Results for gold-doped crystals: distance to the site's neighbours and substitution energy

We calculate distance to the site's neighbours and substitution energy for 13 gold-doped crystals with PBE, running GPAW 26.7.0, and list the results below.

| crystal | crystal structure | defect | mean distance to neighbours (Å) | substitution energy (eV) |
|---|---|---|---|---|
| InAg | WC type | Au-doped, cell of 36 atoms | 3.1344 | −0.247 |
| SrZn2Sb2 | P-3m1 | Au-doped, cell of 30 atoms | 2.8857 | 0.141 |
| Li2AgSn | F-43m | Au-doped, cell of 32 atoms | 2.8337 | −0.627 |
| ZrCd2 | cubic Laves | Au-doped, cell of 24 atoms | 2.8126 | −0.473 |
| PbIF | – | Au-doped, sheet, cell of 24 atoms | 2.8040 | 2.337 |
| RuMo | WC type | Au-doped, cell of 36 atoms | 2.8006 | 0.302 |
| MgAlAg2 | Heusler | Au-doped, cell of 32 atoms | 2.7974 | −0.697 |
| ZnTe | zinc blende | Au-doped, cell of 32 atoms | 2.7280 | 1.259 |
| Cu | fcc | Au-doped, cell of 27 atoms | 2.6413 | −0.016 |
| ZnCd3Se4 | P-43m | Au-doped, cell of 32 atoms | 2.6157 | 2.145 |
| ZnBeSe2 | I-42d | Au-doped, cell of 32 atoms | 2.5913 | 2.182 |
| PbF2 | Pnma | Au-doped, cell of 24 atoms | 2.5547 | 5.070 |
| ZnS | P6_3mc | Au-doped, cell of 32 atoms | 2.4740 | 2.642 |

The distance to the site's neighbours spans from 2.4740 Å for Au-doped ZnS to 3.1344 Å for Au-doped InAg. We see a general tendency for a larger distance to the site's neighbours to go with a lower substitution energy. Compare Au-doped SrZn2Sb2 with Au-doped MgAlAg2: the distance to the site's neighbours of Au-doped SrZn2Sb2 is larger (2.8857 Å against 2.7974 Å), and still its substitution energy is higher, at 0.141 eV against −0.697 eV. The 3 crystals that contain silver have a mean distance to the site's neighbours of 2.9218 Å. The others average 2.6908 Å. Au-doped ZrCd2 matches Au-doped PbIF closely in distance to the site's neighbours (2.8126 Å against 2.8040 Å) but not in substitution energy, where it has −0.473 eV against 2.337 eV.